Crystals that contain niobium: density, net spin moment per atom and mean nearest-neighbour distance

The following table reports calculated density, net spin moment per atom and mean nearest-neighbour distance for 10 crystals that contain niobium. The calculations were made with PBE, and VASP was used throughout. The mean atomic mass given in the table is determined by the composition alone and does not derive from the calculations.

| crystal | structure | mean atomic mass (u) | density (g/cm³) | net moment per atom (μB) | mean nearest-neighbour distance (Å) |
|---|---|---|---|---|---|
| NbCrW3N5 | P3m1 | 77 | 12.59 | 0.07 | 2.1602 |
| TiNbO4 | P2_1/c | 34 | 5.45 | 0.14 | 2.0331 |
| Ta2NbMoO8 | P-1 | 57 | 7.88 | 0.18 | 2.0284 |
| NbVCrN3 | P-6 | 40 | 6.52 | 0.22 | 1.9490 |
| HfNbV2O8 | C2/m | 42 | 6.14 | 0.25 | 1.9903 |
| SrNbCrGeO6 | F-43m | 40 | 5.45 | 0.30 | 2.1255 |
| NbV2MoO8 | Pmmm | 35 | 5.27 | 0.33 | 1.9772 |
| NbV2MoO8 | Cmmm | 35 | 5.33 | 0.33 | 1.9705 |
| NbVO4 | P-4m2 | 35 | 5.61 | 0.33 | 1.9707 |
| NbCrO4 | Cmcm | 35 | 4.47 | 0.50 | 1.8738 |

The values of net spin moment per atom lie between 0.07 μB, found for NbCrW3N5, and 0.50 μB, found for NbCrO4. A tendency is apparent: the net spin moment per atom is mostly smaller in those crystals where the density is higher. An exception is found in HfNbV2O8 and TiNbO4. The density of HfNbV2O8 is higher (6.14 g/cm³ against 5.45 g/cm³), but its net spin moment per atom, at 0.25 μB, is larger than that of TiNbO4, at 0.14 μB.